### Surface energy, work function, mean nearest-neighbour distance and density of states near the Fermi level of films that contain titanium: calculated values

I calculated the surface energy, work function, mean nearest-neighbour distance and density of states near the Fermi level of 9 films that contain titanium with PBEsol, using Quantum ESPRESSO, and the values are collected below.

\begin{tabular}{lrrrrrr}
\hline
crystal & crystal structure & film & surface energy (J/m²) & work function (eV) & mean nearest-neighbour distance (Å) & DOS within 0.2 eV of the Fermi level (states/eV per atom) \\
\hline
Ti2TaAl3(110) & Pmmm & 6.9 Å & 2.0 & 4.48 & 2.7317 & 1.023 \\
TiTaRu2(100) & Pmma & 8.8 Å & 2.5 & 4.67 & 2.5913 & 0.606 \\
TiNb3Al2Ru6(10-10) & P-3m1 & 7.5 Å & 2.9 & 4.10 & 2.5363 & 0.692 \\
TiSi(010) & Pnma & 3.6 Å & 2.2 & 4.33 & 2.4702 & 0.868 \\
Ti2AlN(11-20) & P6\_3/mmc & 5.9 Å & 2.5 & 3.36 & 2.1639 & 0.670 \\
Ti2CN(110) & P4/mmm & 10.6 Å & 1.7 & 3.50 & 2.0628 & 0.316 \\
Ti4VN5(001) & Immm & 14.8 Å & 3.0 & 3.24 & 2.0435 & 0.463 \\
TiN(110) & rock salt & 5.9 Å & 3.1 & 3.35 & 1.9971 & 0.479 \\
TiCoO3(0001) & R-3 & 13.8 Å & 0.9 & 4.77 & 1.8876 & 0.697 \\
\hline
\end{tabular}

Broadly, the work function falls as the surface energy rises across the table, though not in every case. TiTaRu2(100) and Ti2CN(110) go against this. TiTaRu2(100) has the higher surface energy of the two (2.5 J/m² against 1.7 J/m²), but its work function of 4.67 eV is larger than the 3.50 eV of Ti2CN(110). TiN(110) has the highest surface energy in the table (3.1 J/m²), and TiCoO3(0001) has the lowest surface energy (0.9 J/m²).